For 10 crystals that contain vanadium, I calculated maximum atomic spin moments with r2SCAN in GPAW, and the table collects them. The column for mean atomic mass doesn't depend on the calculations at all, only on the formula. Whether every crystal here can be made is not something these calculations show. Some are known only on paper.

| crystal | structure | mean atomic mass (u) | max. spin moment of an atom (μB) |
|---|---|---|---|
| TiVO4 | I4_1md | 27.13 | 1.03 |
| TiVO4 | I-4m2 | 27.13 | 1.03 |
| VMoO5 | P4/n | 32.41 | 0.94 |
| Ti3VS8 | Immm | 37.59 | 1.26 |
| HfTi2VO8 | C2/m | 37.76 | 0.94 |
| HfTi2VO8 | P-4m2 | 37.76 | 1.02 |
| VCuCl2F | P2/m | 40.88 | 2.56 |
| TaNb2VO8 | Cmm2 | 45.47 | 2.24 |
| HfVO4 | Cmmm | 48.90 | 1.00 |
| Hf3VO8 | P-4m2 | 59.53 | 1.08 |

In this table, maximum atomic spin moment and mean atomic mass don't appear to be related in any clear way. If you take the 5 crystals that contain titanium, their maximum atomic spin moment averages 1.06 μB, while the rest come to 1.56 μB.